This table holds calculated Young's modulus and transverse speed of sound for 12 crystals that contain lutetium. The calculations used PET-OMAD-S as implemented in UPET.

| crystal | structure | Young's modulus (GPa) | transverse speed of sound (km/s) |
|---|---|---|---|
| LuTl3 | Cu3Au type | 26.1 | 0.85 |
| LuPtSi | Pnma | 145.1 | 2.08 |
| LuZrRu2 | Heusler | 177.9 | 2.45 |
| LuYP2O8 | I-4m2 | 181.3 | 3.65 |
| LuYIn6 | P4/mmm | 66.2 | 1.73 |
| LuTiN2 | P4/mmm | 414.7 | 4.32 |
| LuScPt2Bi2 | R3m | 117.8 | 1.91 |
| Lu4Sb2AsP | P2/m | 56.1 | 1.52 |
| LuRu2Si2 | I4/mmm | 172.0 | 2.68 |
| LuTlSe2 | R-3m | 49.7 | 1.52 |
| LuInCu2 | Heusler | 97.6 | 1.90 |
| LuCu2Si2 | I4/mmm | 151.1 | 2.70 |

In most cases, the Young's modulus is higher where the transverse speed of sound is higher. LuCu2Si2 has a higher transverse speed of sound than LuZrRu2 (2.70 km/s against 2.45 km/s). Its Young's modulus is nevertheless lower: 151.1 GPa against 177.9 GPa. LuTl3 sits at the bottom in Young's modulus with 26.1 GPa. LuTiN2 sits at the top with 414.7 GPa.